# Computed maximum shift of a host atom and maximum gap near the Fermi level for hydrogen interstitials in crystals that contain sulfur

The table below collects the maximum shift of a host atom and maximum gap near the Fermi level for 12 hydrogen interstitials in crystals that contain sulfur, computed with PBE in VASP.

```
crystal     crystal structure                            defect  max. shift of a host atom (Å)  max. gap near the Fermi level (eV)
TiSn3S8                  R-3m  H interstitial, cell of 25 atoms                          0.262                                 0.6
Mg4Te3S                  P3m1  H interstitial, cell of 33 atoms                          0.266                                 0.6
MgCdSeS                   R3m  H interstitial, cell of 29 atoms                          0.497                                 1.6
AlInS3                    R3c  H interstitial, cell of 31 atoms                          0.238                                 1.5
NaSbSeS                   R3m  H interstitial, cell of 29 atoms                          0.666                                 0.9
Zn2Cd4SeS5                 Cm  H interstitial, cell of 25 atoms                          0.542                                 1.1
Zn4S3O                  P-43m  H interstitial, cell of 33 atoms                          0.945                                 1.2
MgZnSeS                  P3m1  H interstitial, cell of 37 atoms                          0.586                                 1.3
MgPb2Se2S               P-3m1  H interstitial, cell of 25 atoms                          0.261                                 0.5
HfSnS4                   Imma  H interstitial, cell of 25 atoms                          0.222                                 0.3
Lu2CdS4                spinel  H interstitial, cell of 29 atoms                          0.314                                 1.3
Mg2PbS3O12             P6_3/m  H interstitial, cell of 37 atoms                          0.156                                 3.2
```

If we look down the maximum gap near the Fermi level column, the H interstitial in Mg2PbS3O12 has the largest maximum gap near the Fermi level, 3.2 eV, while the H interstitial in HfSnS4 has the smallest maximum gap near the Fermi level, 0.3 eV. Knowing the maximum shift of a host atom of one of these crystals wouldn't let us guess its maximum gap near the Fermi level with any confidence.